### Young's modulus, minimum optical phonon frequency, formation energy and Debye temperature of crystals of space group P2/m

For 13 crystals of space group P2/m I calculated the Young's modulus, minimum optical phonon frequency, formation energy and Debye temperature with PET-OMat-S, using UPET. The results are in the table below.

```
crystal,Young's modulus (GPa),min. optical phonon at Γ (cm⁻¹),formation energy (eV/atom),elastic Debye temperature (K)
Au3PdSn4,43.54,29.9,-0.28,143.69
AlCo2Ag3,89.33,46.3,0.18,264.43
Co2NiRuSi8,133.32,90.1,-0.39,434.61
Ti4Si3Ge,141.51,81.4,-0.52,451.42
TiVW2,145.00,121.3,-0.03,276.25
Ti2CoRuSi8,163.18,-109.2,-0.33,510.34
CoNiMo2Si8,181.20,-67.5,-0.21,502.92
ZrW2Mo,194.59,131.7,0.07,300.99
HfNb2WN4,226.38,-242.5,-0.88,406.47
NbRuN2,243.05,-226.1,-0.18,489.50
YSc2InN4,272.20,111.0,-1.33,620.60
HfWMo2N4,479.01,-126.6,-0.67,602.19
NbMo3N4,509.13,-118.1,-0.60,731.81
```

The highest Debye temperature in the table belongs to NbMo3N4 (731.81 K), the lowest to Au3PdSn4 (143.69 K). I see a general tendency for a higher Debye temperature to go with a higher Young's modulus. One case against the trend: for Ti4Si3Ge the Debye temperature is 451.42 K and the Young's modulus is 141.51 GPa, for ZrW2Mo the Debye temperature is 300.99 K and the Young's modulus is 194.59 GPa. The higher Debye temperature here comes with the lower Young's modulus. Of the entries, 5 contain nitrogen. Their mean Debye temperature is 570.11 K, while the other crystals come to 360.58 K. The table gives imaginary phonon frequencies with a minus sign. I take any such value to mean that the structure is not stable in this form.